# Elastic constant C11, volume per atom, longitudinal speed of sound and Debye temperature in crystals that contain lead

The table lists the elastic constant C11, volume per atom, longitudinal speed of sound and Debye temperature of 10 crystals that contain lead, calculated with PBEsol in the unnamed plane-wave code.

```
crystal    structure  C11 (GPa)  volume per atom (Å³)  longitudinal speed of sound (km/s)  elastic Debye temperature (K)
K4PbP2          R-3m       27.7                  37.0                                 3.0                            167
Pb3Te2S       I4/mmm       82.4                  31.0                                 3.2                            193
AuPb       NiAs type       85.7                  24.8                                 2.7                            131
ZnCu2PbS4      I-42m       93.3                  20.2                                 4.4                            262
Si3Ge4Pb         R3m      109.8                  23.5                                 4.5                            288
Cu2PbS2       I4/mmm      136.5                  17.3                                 3.9                            242
RhPb       NiAs type      153.3                  20.2                                 3.8                            218
IrPb       NiAs type      171.4                  20.7                                 3.6                            214
Ba2SnPbO6     P4/mmm      253.2                  14.8                                 5.5                            430
BaTi2PbO6      Fm-3m      316.4                  12.3                                 6.7                            552
```

The longitudinal speed of sound ranges from 2.7 km/s for AuPb to 6.7 km/s for BaTi2PbO6. Arranged by longitudinal speed of sound or by Debye temperature, the crystals appear in one and the same order.